In the table, 12 crystals of space group R3m appear with their mean nearest-neighbour distance, band gap and density. Each value was calculated with revPBE+D3 in SIESTA.

```
crystal,mean nearest-neighbour distance (Å),band gap (eV),density (g/cm³)
Sr2IBrCl2,3.072,4.89,3.59
BiSbTe2S,2.972,0.54,6.60
BiSb3Se6,2.890,0.00,6.18
Bi2Sb2Se3S3,2.825,0.31,6.22
BiSb3S6,2.760,0.29,5.10
HgCdSe2,2.666,0.00,6.66
Cd2PCl,2.552,0.00,4.32
CdHgS2,2.542,0.51,6.14
Ga2TeSe,2.533,0.34,5.01
Ga7As2P5,2.396,1.23,4.34
GaInN2,2.014,0.24,6.39
MgZnO2,1.999,1.85,4.07
```

The largest mean nearest-neighbour distance in the table belonged to Sr2IBrCl2, at 3.072 Å, while MgZnO2 had the smallest mean nearest-neighbour distance, at 1.999 Å. Knowing the density of a crystal in this set did not tell us much about its mean nearest-neighbour distance.